**A survey of electron affinity, ionisation energy and band gap in films that contain arsenic**

For 10 films that contain arsenic, we collect here the electron affinity, ionisation energy and band gap as calculated with PBE+D3(BJ) using CP2K. The crystal structures had been relaxed beforehand with PBE.

| crystal | crystal structure | film | electron affinity (eV) | ionisation energy (eV) | band gap (eV) |
|---|---|---|---|---|---|
| TlAs(110) | – | 9 Å, As at the surface | 4.39 | 4.665 | 0.3 |
| Ga2In3As5(010) | Cm | 8.5 Å | 3.89 | 4.811 | 0.9 |
| AlIn2As3(11-20) | P3m1 | 8.5 Å | 3.85 | 4.967 | 1.1 |
| Al3SbAsP(010) | Imm2 | 8.2 Å | 4.29 | 5.032 | 0.7 |
| BAs(110) | zinc blende | 15.3 Å | 4.68 | 5.071 | 0.4 |
| Ga2AsN(11-20) | P3m1 | 5.4 Å | 4.58 | 5.075 | 0.5 |
| AlInAsP(11-20) | R3m | 12.4 Å | 4.03 | 5.114 | 1.1 |
| Al2InAs2P(100) | Imm2 | 8.2 Å | 4.12 | 5.372 | 1.3 |
| Al3As2P(11-20) | P3m1 | 8.0 Å | 4.32 | 5.588 | 1.3 |
| Al2AsP(11-20) | R3m | 7.9 Å | 4.36 | 5.678 | 1.3 |

Broadly, crystals with a larger band gap also tend to have a higher ionisation energy. Still, there are departures from the trend, such as Ga2In3As5(010) and BAs(110). Here Ga2In3As5(010) has the larger band gap, at 0.9 eV against 0.4 eV, while its ionisation energy is lower, at 4.811 eV against 5.071 eV. The highest ionisation energy in the table belongs to Al2AsP(11-20) (5.678 eV), and the lowest to TlAs(110) (4.665 eV).